## Table of volumes per atom for crystals that contain ruthenium

Calculated volumes per atom (method AM05, code SIESTA) are tabulated for 9 crystals that contain ruthenium. Mean atomic masses are taken from the chemical formula, not calculated.

| crystal | structure | volume per atom (Å³) | mean atomic mass (u) |
|---|---|---|---|
| PtRu | P4/mmm | 14.1 | 148 |
| GaAgPtRu | F-43m | 14.7 | 118 |
| Ru3Mo | Cu3Au type | 13.8 | 100 |
| Lu2CoRu5B4 | Cmmm | 12.3 | 80 |
| ScRu | CsCl type | 15.9 | 73 |
| RuSi | CsCl type | 12.3 | 65 |
| Al4Ni3Ru | P4/mmm | 12.1 | 48 |
| Co3Ru2Si10 | R-3m | 13.4 | 44 |
| RuB2 | Pmmn | 8.8 | 41 |

The volume per atom ranges from 8.8 Å³ for RuB2 to 15.9 Å³ for ScRu. Crystals with a higher mean atomic mass tend to have a larger volume per atom as well. PtRu and ScRu do not follow this: PtRu has the higher mean atomic mass (148 u against 73 u), but its volume per atom is smaller (14.1 Å³ against 15.9 Å³).